Calculated lattice parameter a, Drude plasma energy, product of resistivity and mean free path and formation energy for crystals of the CsCl type

For 19 crystals of the CsCl type, lattice parameter a, Drude plasma energy, product of resistivity and mean free path and formation energy were calculated with PBEsol, using the unnamed code. The results are collected below.

| crystal | a (Å) | Drude plasma energy (eV) | resistivity × mean free path (×10⁻¹⁶ Ω m²) | formation energy (eV/atom) |
|---|---|---|---|---|
| HfRu | 3.21 | 4.411 | 20.776 | −0.7614 |
| TiOs | 3.06 | 4.650 | 18.183 | −0.7048 |
| SrCd | 3.98 | 4.848 | 14.938 | −0.3158 |
| YRh | 3.38 | 4.367 | 14.606 | −0.7996 |
| TiRu | 3.05 | 4.963 | 14.556 | −0.7548 |
| SrLi | 4.18 | 4.638 | 12.447 | 0.0257 |
| InRh | 3.19 | 4.986 | 11.925 | −0.4295 |
| ScAg | 3.38 | 5.011 | 10.272 | −0.3074 |
| MgSc | 3.56 | 4.294 | 9.898 | −0.0302 |
| ZnPt | 3.03 | 6.890 | 8.624 | −0.5158 |
| AlPt | 3.06 | 8.056 | 7.985 | −0.9384 |
| AlNi | 2.86 | 7.239 | 7.250 | −0.6732 |
| WMo | 3.14 | 7.681 | 6.961 | −0.0149 |
| TaAl | 3.20 | 6.242 | 6.875 | 0.0939 |
| TaSi | 3.12 | 6.651 | 6.801 | −0.1505 |
| BeNi | 2.58 | 6.532 | 6.718 | −0.4896 |
| NbW | 3.21 | 8.350 | 6.686 | −0.0489 |
| VRu | 2.97 | 6.037 | 5.059 | −0.2190 |
| TaNb | 3.28 | 9.206 | 3.963 | 0.0012 |

- The largest product of resistivity and mean free path belongs to HfRu with 20.776 ×10⁻¹⁶ Ω m², the smallest product of resistivity and mean free path to TaNb with 3.963 ×10⁻¹⁶ Ω m².
- A higher Drude plasma energy tends to come with a smaller product of resistivity and mean free path.
- Compare AlPt and VRu. With 8.056 eV, the Drude plasma energy of AlPt is higher than the 6.037 eV of VRu, yet its product of resistivity and mean free path, 7.985 ×10⁻¹⁶ Ω m², is larger than 5.059 ×10⁻¹⁶ Ω m².
- Averaged over the 3 crystals that contain tantalum, the product of resistivity and mean free path is 5.880 ×10⁻¹⁶ Ω m². For the remaining crystals it is 11.055 ×10⁻¹⁶ Ω m².